### Results for crystals of space group R-3m: maximum zone-centre phonon frequency without LO shift and band gap

For 9 crystals of space group R-3m, the maximum zone-centre phonon frequency without LO shift and band gap were calculated with rVV10 in VASP. The values are collected in the following table.

```
crystal   max. phonon at Γ, no LO shift (cm⁻¹)  band gap (eV)
In2Te3                                     133          0.000
CoCl2                                      250          0.486
PbI2                                       122          1.976
BaI2                                       111          3.108
GeSnN2                                     436          0.000
Sb2As2S3                                   267          0.000
Bi2Sb2S3                                   232          0.000
C                                         1564          0.000
MgGa2Se4                                   297          0.000
```

With 1564 cm⁻¹, the maximum zone-centre phonon frequency without LO shift of C is the highest in the table. That of BaI2, 111 cm⁻¹, is the lowest. Crystals with a larger band gap tend to have a lower maximum zone-centre phonon frequency without LO shift. One counterexample is CoCl2, whose band gap of 0.486 eV is larger than that of In2Te3 (0.000 eV). Its maximum zone-centre phonon frequency without LO shift of 250 cm⁻¹ is nevertheless higher than the 133 cm⁻¹ found for In2Te3.